## Crystals that contain nickel, calculated mean nearest-neighbour distances

The table below lists the mean nearest-neighbour distances of 17 crystals that contain nickel, calculated with PBE+D3(BJ) in VASP 6.6.1. The mean atomic mass listed was obtained from the formula of each crystal.

```
crystal   structure  mean nearest-neighbour distance (Å)  mean atomic mass (u)
NiTe2     CdI2 type                                2.576                104.63
NiTe2      P6_3/mmc                                2.584                104.63
NiI2           R-3m                                2.711                104.16
Ta2NiSe5       Cmcm                                2.466                101.93
NiTe           R-3m                                2.468                 93.15
NiTeSe         P3m1                                2.470                 88.42
NiBr2          R-3m                                2.528                 72.83
Ta2NiS5        Cmcm                                2.337                 72.61
NbNiS4        P-6m2                                2.349                 46.64
NiCl2          R-3m                                2.383                 43.20
VNiS4         P-6m2                                2.292                 39.65
CdNiO4         Amm2                                1.961                 39.18
NiPS3          C2/m                                2.120                 37.17
NiSO            R3m                                2.053                 35.58
NiO2           I4/m                                1.859                 30.23
NiO2           R-3m                                1.880                 30.23
CrNiO4         C2/m                                1.898                 29.11
```

The upper end of the mean nearest-neighbour distance range was 2.711 Å, for NiI2. The lower end was 1.859 Å, for NiO2 (I4/m). As a rule, where the mean nearest-neighbour distance was larger, the mean atomic mass was higher too. Against the tendency, NiBr2 shows a larger mean nearest-neighbour distance than Ta2NiSe5 (2.528 Å vs. 2.466 Å), while its mean atomic mass is lower (72.83 u vs. 101.93 u). The tendency likewise did not hold for NiCl2 and Ta2NiS5. The mean nearest-neighbour distance of NiCl2 was larger at 2.383 Å, compared with 2.337 Å for Ta2NiS5, while its mean atomic mass was lower, at 43.20 u compared with 72.61 u. The mean nearest-neighbour distance increased at every step down the group: NiCl2 2.383 Å, NiBr2 2.528 Å, NiI2 2.711 Å.